I ran PBE calculations in VASP for 9 crystals of space group P2_13, and the table below gives the Poisson's ratio, band gap and longitudinal speed of sound that came out of them.

```
crystal,Poisson's ratio,band gap (eV),longitudinal speed of sound (km/s)
Al2AsP,0.24,0.696,6.4
FeSi,0.24,0.149,8.0
CoSi,0.27,0.000,7.5
RuSi,0.29,0.225,6.5
HfSO,0.32,2.875,5.2
ZrSO,0.32,2.463,6.4
IrSi,0.35,0.000,5.2
ZrTeO,0.35,1.170,4.8
NiSi,0.38,0.000,6.2
```

FeSi comes out with the highest longitudinal speed of sound in the table (8.0 km/s), and ZrTeO with the lowest longitudinal speed of sound (4.8 km/s). The longitudinal speed of sound tends to move opposite to the Poisson's ratio, in the sense that crystals whose Poisson's ratio is higher mostly have a lower longitudinal speed of sound. Not every pair fits, though. CoSi has a Poisson's ratio of 0.27 and Al2AsP one of 0.24, so CoSi is the one with the higher Poisson's ratio, and still its longitudinal speed of sound of 7.5 km/s is higher than the 6.4 km/s of Al2AsP. Among the crystals that contain oxygen, of which there are 3, the mean longitudinal speed of sound comes to 5.5 km/s. The other crystals have a mean of 6.6 km/s.